### Computed outward shift of the neighbours and maximum shift of a host atom for antimony vacancies

The table below lists the outward shift of the neighbours and maximum shift of a host atom of 9 antimony vacancies, all calculated with PBE+D3(BJ) in VASP 6.6.1.

```
crystal     crystal structure                                                defect  mean outward shift of neighbours (Å)  max. shift of a host atom (Å)
BiSb3Te4S2                R3m            Sb vacancy (site 2 of 3), cell of 29 atoms                                 -0.14                          0.226
Sb6Te8Se                   Cm            Sb vacancy (site 4 of 6), cell of 29 atoms                                 -0.08                          0.206
Sb4Te3Se3                  P1            Sb vacancy (site 2 of 4), cell of 29 atoms                                 -0.05                          0.260
Sb2Te3                   R-3m                          Sb vacancy, cell of 34 atoms                                 -0.05                          0.143
BiSbTe2S                   Cm   Sb vacancy (next to 1 S and 5 Te), cell of 29 atoms                                 -0.02                          0.514
BiSb3Se6                  R3m            Sb vacancy (site 1 of 3), cell of 29 atoms                                  0.00                          0.257
SbSI                     Pnma                          Sb vacancy, cell of 23 atoms                                  0.02                          0.392
BiSb5Te5S4                 Cm            Sb vacancy (site 4 of 5), cell of 29 atoms                                  0.03                          0.655
BiSbTe2Se                  Cm  Sb vacancy (next to 4 Se and 2 Te), cell of 29 atoms                                  0.16                          0.890
```

In general, a larger maximum shift of a host atom goes along with a larger outward shift of the neighbours in this set. This is not without exceptions. The Sb vacancy in BiSb3Te4S2, whose maximum shift of a host atom of 0.226 Å is larger than that of the Sb vacancy in Sb2Te3 (0.143 Å), has an outward shift of the neighbours of -0.14 Å, which is smaller than the -0.05 Å of the Sb vacancy in Sb2Te3. Of all the crystals in the table, the Sb vacancy in BiSbTe2Se shows the largest outward shift of the neighbours (0.16 Å) and the Sb vacancy in BiSb3Te4S2 the smallest (-0.14 Å).